**Films that contain cadmium compared by surface energy and band gap**

For 14 films that contain cadmium we have calculated the surface energy and band gap with PBE, using VASP 6.6.1, and the results are collected in the following table.

\begin{tabular}{lrrrr}
\hline
crystal & crystal structure & film & surface energy (J/m²) & band gap (eV) \\
\hline
Mg2CdO3(10-10) & P-3m1 & 8.1 Å & 2.16 & 0.00 \\
Sc3Cd(0001) & P6\_3/mmc & 7.8 Å & 1.18 & 0.00 \\
Ti2Cd(110) & I4/mmm & 6.1 Å & 1.62 & 0.00 \\
Mg3Cd(0001) & P6\_3/mmc & 5.1 Å & 0.57 & 0.00 \\
CdSiN2(11-20) & R3m & 7.9 Å & 0.28 & 0.48 \\
CdSe2(001) & Pa-3 & 10.1 Å & 0.18 & 0.62 \\
Cd3TeSeS(010) & Imm2 & 6.6 Å & 0.27 & 1.22 \\
ZnCdHgTe3(010) & Cm & 6.9 Å & 0.19 & 1.22 \\
ZnCd3HgTe5(11-20) & R3m & 6.9 Å & 0.19 & 1.28 \\
MgZn2CdTe4(010) & Cm & 9.0 Å & 0.23 & 1.77 \\
ZnCdSe2(11-20) & P3m1 & 6.3 Å & 0.24 & 1.87 \\
Zn2CdSe3(11-20) & P3m1 & 4.2 Å & 0.20 & 2.16 \\
Mg4CdS5(11-20) & R3m & 6.1 Å & 0.54 & 2.65 \\
KCdCl3(010) & Pnma & 6.1 Å & 0.14 & 3.58 \\
\hline
\end{tabular}

On the whole, crystals with a higher surface energy tend to have a smaller band gap, although the trend is not without exceptions. The tendency does not hold for Mg4CdS5(11-20) and CdSe2(001). With a higher surface energy (0.54 J/m² against 0.18 J/m²), Mg4CdS5(11-20) still has a larger band gap (2.65 eV against 0.62 eV). A further exception appears when we compare ZnCdSe2(11-20) with ZnCdHgTe3(010). Although ZnCdSe2(11-20) has a higher surface energy than ZnCdHgTe3(010), 0.24 J/m² as opposed to 0.19 J/m², its band gap is larger, at 1.87 eV compared with 1.22 eV. If we separate out the 5 crystals that contain zinc, their mean surface energy comes to 0.21 J/m², compared with 0.77 J/m² for the others.